### Values of elastic constant C13 and density for a set of crystals that contain cadmium

Below are the elastic constant C13 and density of 12 crystals that contain cadmium, all calculated with RPBE in SIESTA.

| crystal | structure | C13 (GPa) | density (g/cm³) |
|---|---|---|---|
| CdGeN2 | P3m1 | 59 | 6.0 |
| Cd2SeS | P-4m2 | 43 | 4.9 |
| CdPb2S3 | P-3m1 | 40 | 6.6 |
| BeCdSeS | P3m1 | 38 | 4.4 |
| TiCdSO2 | P4/mmm | 34 | 4.9 |
| MgCd3 | P-6m2 | 34 | 6.5 |
| ZnCdSeS | R3m | 32 | 4.7 |
| Mg2Zn3Cd2Se7 | R3m | 32 | 4.4 |
| CdHgSeS | P3m1 | 28 | 5.9 |
| CdPb2Te3 | P-3m1 | 28 | 7.3 |
| ZnCd2Te2S | P3m1 | 25 | 5.0 |
| CdTe | wurtzite | 23 | 5.3 |

Take CdGeN2 and CdHgSeS. Their density is almost equal (6.0 g/cm³ against 5.9 g/cm³), while their elastic constant C13 differs clearly (59 GPa against 28 GPa). For these crystals, the elastic constant C13 does not follow the density in any obvious way. Taking the 5 crystals that contain selenium, the mean density is 4.9 g/cm³, against 5.9 g/cm³ for the rest.

RPBE usually gives volumes slightly larger than measured, and so densities slightly too low.